For 10 crystals that contain tungsten, the table lists density of states at the Fermi level, volume per atom and Fermi velocity. These are calculated values, obtained with PBEsol in VASP.

```
crystal,structure,DOS at the Fermi level (states/eV per atom),volume per atom (Å³),mean Fermi velocity (×10⁵ m/s)
ZrWC2,P4/mmm,0.361,11.3,7.5
WC,rock salt,0.556,10.3,7.4
HfAlW,P-6m2,0.413,17.3,6.2
TiAlW,P-6m2,0.454,15.5,5.0
TaAlW,P-6m2,0.617,16.5,4.9
VWC2,P-6m2,0.530,11.2,4.7
WC,zinc blende,0.493,12.7,4.7
AlW3,Fm-3m,0.844,15.4,4.7
NbAlW,P-6m2,0.663,16.4,4.6
TaRu2W,Heusler,1.957,15.1,2.7
```

The density of states at the Fermi level ranges from 0.361 states/eV per atom for ZrWC2 up to 1.957 states/eV per atom for TaRu2W. If you compare two crystals, the one with the higher Fermi velocity usually has the lower density of states at the Fermi level. The trend breaks down for WC (rock salt) and TiAlW. Although WC (rock salt) has the higher Fermi velocity of the two (7.4 ×10⁵ m/s and 5.0 ×10⁵ m/s), its density of states at the Fermi level is higher than that of TiAlW (0.556 states/eV per atom and 0.454 states/eV per atom).